This table gathers calculated values of maximum gap near the Fermi level and defect formation energy for 9 point defects in crystals that contain gold. The calculations used PBEsol and were run in Quantum ESPRESSO.

| crystal | crystal structure | defect | max. gap near the Fermi level (eV) | defect formation energy (eV) |
|---|---|---|---|---|
| LiLa4AuO8 | Cmmm | Au-on-La antisite (site 2 of 2), cell of 28 atoms | 1.77 | 8.6 |
| YAuO2 | P6_3/mmc | O interstitial, cell of 33 atoms | 0.88 | -0.2 |
| AgAuO | Cmme | Ag vacancy, cell of 23 atoms | 0.69 | 0.4 |
| CsAuCl3 | I4/mmm | O interstitial, cell of 31 atoms | 1.04 | 1.0 |
| RbAuSe | Cmcm | Au-on-Se antisite, +1.6% biaxial strain in the (100) plane, cell of 24 atoms | 0.59 | 2.9 |
| Cu2AuI3 | P3m1 | Cu vacancy (site 4 of 4), cell of 35 atoms | 0.58 | -0.4 |
| SrCaAu4O8 | I-4 | O vacancy (site 1 of 2), cell of 27 atoms | 1.16 | 2.2 |
| RbAu | CsCl type | Au vacancy, cell of 31 atoms | 0.42 | -0.4 |
| LiAuO | Cmme | Au vacancy, cell of 23 atoms | 1.63 | 0.9 |

Crystals with a higher defect formation energy tend to have a larger maximum gap near the Fermi level as well. Compare the Au-on-Se antisite in RbAuSe and the Au vacancy in LiAuO: the defect formation energy is higher for the Au-on-Se antisite in RbAuSe (2.9 eV against 0.9 eV), while the maximum gap near the Fermi level of the Au-on-Se antisite in RbAuSe is smaller (0.59 eV against 1.63 eV). The defects are neutral, and their energies refer to atoms exchanged with the pure elements.